Table of volume per atom, minimum direct gap and formation energy for crystals that contain aluminium

The following values of volume per atom, minimum direct gap and formation energy were obtained from LDA calculations in GPAW for 7 crystals that contain aluminium.

<table>
<tr><th>crystal</th><th>volume per atom (Å³)</th><th>minimum direct gap (eV)</th><th>formation energy (eV/atom)</th></tr>
<tr><td>Al3InP3N (Pmm2)</td><td>17.90</td><td>0.9</td><td>-0.5653</td></tr>
<tr><td>Al3InSb4 (P-43m)</td><td>29.45</td><td>0.9</td><td>-0.1371</td></tr>
<tr><td>AlSb (wurtzite)</td><td>28.33</td><td>1.0</td><td>-0.1520</td></tr>
<tr><td>Al2TlP3 (I-4m2)</td><td>21.88</td><td>1.1</td><td>-0.3280</td></tr>
<tr><td>Al3InAs3P (Pm)</td><td>22.84</td><td>1.2</td><td>-0.4137</td></tr>
<tr><td>Al4As3P (Pmm2)</td><td>21.78</td><td>1.3</td><td>-0.5000</td></tr>
<tr><td>LaTiAlSnO6 (F-43m)</td><td>11.02</td><td>2.1</td><td>-3.1033</td></tr>
</table>

Of all crystals listed, Al3InSb4 has the largest volume per atom (29.45 Å³), while LaTiAlSnO6 has the smallest (11.02 Å³). As a general tendency, the formation energy is higher where the volume per atom is larger. An exception is found in Al3InAs3P and Al2TlP3: although the volume per atom of Al3InAs3P is larger (22.84 Å³ against 21.88 Å³), its formation energy is lower than that of Al2TlP3 (-0.4137 eV/atom against -0.3280 eV/atom).

Whether all of these crystals can actually be made is not settled by calculations of this kind, and some exist only on paper.